Defect formation energy and maximum shift of a host atom across a set of zinc vacancies

This update covers 10 zinc vacancies, with the defect formation energy and maximum shift of a host atom of each calculated with PBE in GPAW 26.7.0.

```
crystal,crystal structure,defect,defect formation energy (eV),max. shift of a host atom (Å)
ZnCdO2,P3m1,"Zn vacancy (site 3 of 3), cell of 35 atoms",5.02,0.68
Zn2CdO3,P3m1,"Zn vacancy (site 2 of 2), cell of 23 atoms",5.46,0.23
Zn2HgS3,P6_3mc,"Zn vacancy (site 2 of 2), cell of 35 atoms",3.69,0.21
MgZnF4,Cmmm,"Zn vacancy, −2% biaxial strain in the (001) plane, cell of 23 atoms",8.44,0.18
K4ZnP2,R-3m,"Zn vacancy, cell of 27 atoms",2.84,0.15
Zn2SeS,C222,"Zn vacancy, +0.75% biaxial strain in the (110) plane, cell of 31 atoms",3.54,0.14
Zn2TeSe,P3m1,"Zn vacancy (next to 4 Se), cell of 31 atoms",2.66,0.14
Cu2ZnSnS4,I-4,"Zn vacancy, cell of 31 atoms",2.12,0.10
ZnS,wurtzite,"Zn vacancy, −0.5% biaxial strain in the (0001) plane, cell of 35 atoms",4.02,0.07
Zr4ZnGeC2,P-6m2,"Zn vacancy, cell of 31 atoms",1.51,0.07
```

On the whole, the maximum shift of a host atom follows the defect formation energy upward, although some crystals may not fit the trend. The trend does not hold for the Zn vacancy in ZnS compared with the Zn vacancy in K4ZnP2. With 4.02 eV against 2.84 eV, the Zn vacancy in ZnS has the higher defect formation energy, but its maximum shift of a host atom of 0.07 Å is smaller than that of the Zn vacancy in K4ZnP2, which is 0.15 Å. The Zn vacancy in MgZnF4 comes out on top for defect formation energy with 8.44 eV, while the Zn vacancy in Zr4ZnGeC2 sits at the bottom with 1.51 eV.

All defects here are neutral. Their energies refer to atoms exchanged with the pure elements.